## Calculated volumes per atom of crystals that contain yttrium

The volumes per atom of 7 crystals that contain yttrium were calculated with PBEsol in Quantum ESPRESSO, and the results are collected in the following table. Only the mean atomic mass does not stem from the calculations, since the formula already determines it.

```json
[
  {"crystal": "YZnAu", "structure": "I4mm", "volume per atom (Å³)": 19.71, "mean atomic mass (u)": 117.1},
  {"crystal": "Y3Sc6GaN10", "structure": "Amm2", "volume per atom (Å³)": 12.13, "mean atomic mass (u)": 37.3},
  {"crystal": "YRu2", "structure": "P6_3/mmc", "volume per atom (Å³)": 17.20, "mean atomic mass (u)": 97.0},
  {"crystal": "YScInN3", "structure": "Cmmm", "volume per atom (Å³)": 12.77, "mean atomic mass (u)": 48.5},
  {"crystal": "Y2Sc3Al2N7", "structure": "R3m", "volume per atom (Å³)": 11.23, "mean atomic mass (u)": 33.2},
  {"crystal": "YAuSO", "structure": "P3m1", "volume per atom (Å³)": 22.19, "mean atomic mass (u)": 83.5},
  {"crystal": "YScO3", "structure": "P2_1/m", "volume per atom (Å³)": 12.58, "mean atomic mass (u)": 36.4}
]
```

If we order the crystals by volume per atom, the mean atomic mass mostly increases along the list, so a larger volume per atom tends to come with a higher mean atomic mass. YAuSO and YZnAu go against this tendency. YAuSO has the larger volume per atom (22.19 Å³ against 19.71 Å³), yet its mean atomic mass is lower: 83.5 u against 117.1 u. Of all the crystals in the table, YAuSO has the largest volume per atom, 22.19 Å³, and Y2Sc3Al2N7 the smallest, 11.23 Å³.